## Volume per atom, density and elastic constant C13 of crystals of space group P4/mmm

For 7 crystals of space group P4/mmm, volume per atom, density and elastic constant C13 were calculated with GAM using VASP. The results are listed below.

\begin{tabular}{lrrr}
\hline
crystal & volume per atom (Å³) & density (g/cm³) & C13 (GPa) \\
\hline
TaAl3Ni2 & 13.47 & 7.790 & 128.8 \\
NbAl3Ni2 & 13.50 & 5.971 & 123.0 \\
VIr & 13.79 & 14.643 & 195.1 \\
NiPt2Sn & 15.61 & 15.095 & 130.4 \\
HfIr & 17.47 & 17.622 & 181.0 \\
SrCa2AsN & 24.39 & 3.496 & 17.1 \\
SrCa2SbN & 25.86 & 3.899 & 18.6 \\
\hline
\end{tabular}

Elastic constant C13 is highest for VIr (195.1 GPa) and lowest for SrCa2AsN (17.1 GPa). In most pairs of crystals, the one with the higher density also has the higher elastic constant C13. NiPt2Sn and VIr run against this tendency. NiPt2Sn has the higher density, 15.095 g/cm³ against 14.643 g/cm³, yet its elastic constant C13 is lower: 130.4 GPa against 195.1 GPa.